## Crystals of three elements: mean nearest-neighbour distance and density of states near the Fermi level

Here we collect 17 crystals of three elements. For each one the table gives the mean nearest-neighbour distance and density of states near the Fermi level, calculated with r2SCAN using VASP 6.6.1.

```
crystal            mean nearest-neighbour distance (Å)  DOS within 0.2 eV of the Fermi level (states/eV per atom)
VIrO4 (Cmmm)                                    1.9323                                                      0.519
TaNbN2 (C2/m)                                   2.1410                                                      0.299
TaWC2 (P4/mmm)                                  2.2025                                                      0.387
ZrTaN2 (Pmma)                                   2.2419                                                      0.400
Hf4CN3 (I4/mmm)                                 2.2544                                                      0.242
Fe4Co3Pt (Cmmm)                                 2.4652                                                      0.717
Hf3Pt4Si (Pm)                                   2.5722                                                      0.456
ThGa2Ru2 (I4/mmm)                               2.6117                                                      0.389
CoAu3Sn4 (P2/m)                                 2.6698                                                      0.402
LaGa2Pt3 (P6/mmm)                               2.6883                                                      0.325
Ti6InSn (Pm-3)                                  2.6915                                                      1.457
InAu2Sb3 (Imm2)                                 2.7095                                                      0.418
TiNb2Mo5 (Cm)                                   2.7232                                                      0.656
CuAu3Sn4 (C2/m)                                 2.7306                                                      0.317
Cd4TeS3 (R-3m)                                  2.7798                                                      0.131
NaZnSb (P4/nmm)                                 2.9195                                                      0.084
Lu2MgAl (Heusler)                               3.1022                                                      0.536
```

The largest mean nearest-neighbour distance in the table belongs to Lu2MgAl (3.1022 Å). The smallest mean nearest-neighbour distance belongs to VIrO4 (1.9323 Å). We do not see any clear link between density of states near the Fermi level and mean nearest-neighbour distance for these crystals.